# Density and mean nearest-neighbour distance of crystals that contain titanium

For 14 crystals that contain titanium, the table gives the density and mean nearest-neighbour distance as calculated with PBEsol in VASP. The mean atomic mass follows from the formula alone and was not calculated.

| crystal | density (g/cm³) | mean nearest-neighbour distance (Å) | mean atomic mass (u) |
|---|---|---|---|
| TiSi2O6 (C2/c) | 3.146 | 1.6522 | 22.2 |
| ZrTiSi2O8 (Immm) | 4.605 | 1.8397 | 26.9 |
| Ti4NbCrN6 (P-3m1) | 6.222 | 2.0927 | 35.0 |
| HfTi2SiO8 (Pm) | 5.823 | 1.8887 | 35.9 |
| HfTiV2O8 (Immm) | 5.991 | 1.9393 | 38.0 |
| Zr2TiNbN4 (Cmmm) | 7.220 | 2.1941 | 47.4 |
| TiSiPb2O6 (Fm-3m) | 8.819 | 2.0142 | 58.6 |
| TiNb (Cmmm) | 6.927 | 2.7982 | 70.4 |
| Ti2PdRuGe4 (Pm) | 7.809 | 2.5413 | 74.2 |
| TiTa2N3 (P-6) | 11.475 | 2.0590 | 75.3 |
| Ti3W (P4/mmm) | 8.418 | 2.7223 | 81.9 |
| TiCo8W3 (P3m1) | 12.772 | 2.4232 | 89.2 |
| TiPtIr2Si4 (Pm) | 10.396 | 2.4247 | 92.5 |
| HfTiCuBi3 (Pmm2) | 11.597 | 2.8843 | 152.8 |

In most cases, a crystal with a higher mean atomic mass also has a higher density. Not all crystals follow this. Ti2PdRuGe4 has a higher mean atomic mass than TiSiPb2O6 (74.2 u against 58.6 u) but a lower density (7.809 g/cm³ against 8.819 g/cm³). Ti2PdRuGe4 has the heavier atoms, yet it is less dense than TiSiPb2O6. Each atom occupies 15.8 Å³, against 11.0 Å³ in TiSiPb2O6, and that difference in volume decides the density. Of all entries, TiCo8W3 has the highest density (12.772 g/cm³) and TiSi2O6 the lowest density (3.146 g/cm³). The density averages 5.677 g/cm³ among the 5 crystals that contain oxygen and 9.204 g/cm³ among the rest.